The table below lists the calculated mean nearest-neighbour distance and density of states near the Fermi level of 7 films with (11-20) faces that contain antimony, obtained with r2SCAN in VASP 6.6.1.

```
crystal,crystal structure,film,mean nearest-neighbour distance (Å),DOS within 0.2 eV of the Fermi level (states/eV per atom)
SrHfSb2(11-20),R-3m,6.3 Å,2.956,0.84
InAuSb2(11-20),P3m1,4.3 Å,2.672,0.72
MgGeSb2(11-20),P3m1,6.6 Å,2.652,0.78
SbAs(11-20),R3m,18.3 Å,2.647,0.17
NiCuSb2(11-20),P-3m1,6.1 Å,2.542,0.49
VGe2Sb(11-20),R3m,5.5 Å,2.513,0.48
AlBSb2(11-20),R3m,6.0 Å,2.256,0.18
```

As a rule, though not without exceptions, a higher density of states near the Fermi level goes together with a larger mean nearest-neighbour distance in this table. Against the tendency, VGe2Sb(11-20) combines a higher density of states near the Fermi level than SbAs(11-20) (0.48 states/eV per atom against 0.17 states/eV per atom) with a mean nearest-neighbour distance that is smaller (2.513 Å against 2.647 Å). The mean nearest-neighbour distance ranges from 2.256 Å for AlBSb2(11-20) up to 2.956 Å for SrHfSb2(11-20).